# Results: band gaps of crystals of three elements

In the table, 10 crystals of three elements are listed together with their band gaps, obtained from WC calculations performed in Quantum ESPRESSO. Prior to these calculations, the structures had been relaxed using PBE. Mean atomic masses were derived from the formulas and are not outputs of the calculations. Measured band gaps are usually larger than those calculated with WC.

```
crystal            band gap (eV)  mean atomic mass (u)
PdIrSi2 (P2_1/m)           0.000                  88.7
Zn3Te2Se (P6_3mc)          0.437                  88.4
TlReS4 (I4_1/amd)          0.767                  86.5
MgTi2O5 (Cmc2_1)           2.777                  25.0
CdHgO2 (P4/mmm)            0.000                  86.2
SrSnO3 (Pnma)              1.621                  50.9
ScAlN2 (P3m1)              3.032                  25.0
Zr3Mo3Bi2 (R32)            0.000                 122.4
CoNiSi4 (P4/mmm)           0.000                  38.3
Ga3AlN4 (Pm-3m)            0.578                  36.5
```

An inverse relation between mean atomic mass and band gap is observed: a higher mean atomic mass mostly goes with a smaller band gap. A counterexample is TlReS4, whose mean atomic mass (86.5 u) is higher than that of CoNiSi4 (38.3 u) but whose band gap (0.767 eV) is larger than the value for CoNiSi4 (0.000 eV).